We calculated the ionisation energy, minimum direct gap and electron affinity of 7 films that contain phosphorus with HSE06, running VASP, and the values are set out in the table below. The atomic positions and cells had been relaxed with PBEsol before the present calculations were made.

| crystal | crystal structure | film | ionisation energy (eV) | minimum direct gap (eV) | electron affinity (eV) |
|---|---|---|---|---|---|
| ZnAlPS(11-20) | – | 13 Å, P at the surface | 6.4 | 2.83 | 3.824 |
| Al2Ga2InP5(100) | I-4m2 | 7.8 Å | 5.8 | 2.30 | 3.984 |
| GaBP2(11-20) | P3m1 | 7.0 Å | 5.6 | 1.88 | 3.930 |
| In3As2P(100) | Imm2 | 4.3 Å | 5.6 | 2.33 | 3.315 |
| YInP2(110) | – | 8 Å, Y at the surface | 4.7 | 1.31 | 3.592 |
| In2AsP(11-20) | R3m | 8.4 Å | 5.4 | 1.78 | 3.657 |
| Ga4InP5(11-20) | R3m | 3.9 Å | 6.0 | 2.74 | 3.454 |

Of all the crystals listed, ZnAlPS(11-20) had the largest minimum direct gap and YInP2(110) the smallest. Where the minimum direct gap was larger, the ionisation energy was mostly higher too. An exception was found in In3As2P(100) and Al2Ga2InP5(100). Although the minimum direct gap was larger for In3As2P(100) (2.33 eV) than for Al2Ga2InP5(100) (2.30 eV), the ionisation energy of In3As2P(100) was lower: 5.6 eV against 5.8 eV.